### Densities of states near the Fermi level across crystals of space group P2/m

This screening covered 8 crystals of space group P2/m. Their densities of states near the Fermi level were computed with PBE in GPAW 26.7.0 and are collected in the table. The atomic positions and cell shapes had already been relaxed with PBE+D3(BJ), not with the method used for these calculations. Keep in mind that the mean atomic mass is taken from the formula and is not an output of the calculations.

```
crystal   DOS within 0.2 eV of the Fermi level (states/eV per atom)  mean atomic mass (u)
TaPtSe4                                                        0.55                 115.3
ZrSnSe4                                                        0.23                  87.6
TiSnTe4                                                        0.50                 112.8
ZrTaS4                                                         0.34                  66.7
TiSnSe4                                                        0.29                  80.4
NbInP2I2                                                       0.53                  87.2
TiSnS4                                                         0.17                  49.1
NbBiP2I2                                                       0.46                 102.9
```

Where the mean atomic mass is higher, the density of states near the Fermi level is usually higher too. The rule does not hold for every pair. Although ZrSnSe4 has the higher mean atomic mass (87.6 u, compared with 66.7 u for ZrTaS4), its density of states near the Fermi level of 0.23 states/eV per atom is lower than the 0.34 states/eV per atom of ZrTaS4. ZrSnSe4 and NbInP2I2 have nearly the same mean atomic mass (87.6 u and 87.2 u), but their density of states near the Fermi level differs clearly: 0.23 states/eV per atom against 0.53 states/eV per atom.